Band gaps computed for crystals of space group I-4m2 that contain oxygen

The table lists band gaps for 8 crystals of space group I-4m2 that contain oxygen, calculated with LAK in VASP. Structural relaxation was performed separately, with PBEsol. Mean atomic mass is listed for reference. It is determined by the formula and not by the calculations.

| crystal | mean atomic mass (u) | band gap (eV) |
|---|---|---|
| HfGeO4 | 53 | 3.87 |
| LaTaSi2O8 | 42 | 3.62 |
| K2PdPbO4 | 57 | 0.00 |
| HfSi2SnO8 | 40 | 4.01 |
| Hf2SiSnO8 | 53 | 4.37 |
| VInSi2O8 | 29 | 1.44 |
| YNbO4 | 41 | 2.44 |
| NbInSi2O8 | 33 | 3.51 |

Band gap ranges from 0.00 eV for K2PdPbO4 to 4.37 eV for Hf2SiSnO8. No clear relation between mean atomic mass and band gap is seen in this table. For the subset of 3 crystals that contain hafnium, the average band gap is 4.08 eV. The complementary subset averages 2.20 eV.

Synthesizability is outside the scope of these calculations, and some of the crystals exist only on paper.